# Table of Poisson's ratio and elastic constant C44 for crystals that contain antimony

We calculated the Poisson's ratio and elastic constant C44 of 10 crystals that contain antimony with PET-MAD-S 1.6. The runs were done in UPET. The table shows the results.

```
crystal        structure  Poisson's ratio  C44 (GPa)
LiBeSb          P6_3/mmc           0.2412       10.4
Al3In3Sb4N2         P3m1           0.3352       21.0
Al4Bi2SbP          I-42m           0.2618       40.2
In4Sb3As           P-43m           0.3053       27.8
Ga3InSb2P2           R3m           0.2630       30.4
AlSb         zinc blende           0.2793       35.0
Ga3SbPN             P3m1           0.3250       33.6
InSb         zinc blende           0.2928       28.9
LiSbTe2            P-3m1           0.2591       18.5
Ga4GeSb2Se         I-42m           0.2603       37.5
```

The Poisson's ratio varies without a clear pattern as the elastic constant C44 changes. The elastic constant C44 ranges from 10.4 GPa for LiBeSb to 40.2 GPa for Al4Bi2SbP. The mean elastic constant C44 is 34.7 GPa for the crystals that contain phosphorus. There are 3 of them. The mean for all other crystals is 25.6 GPa.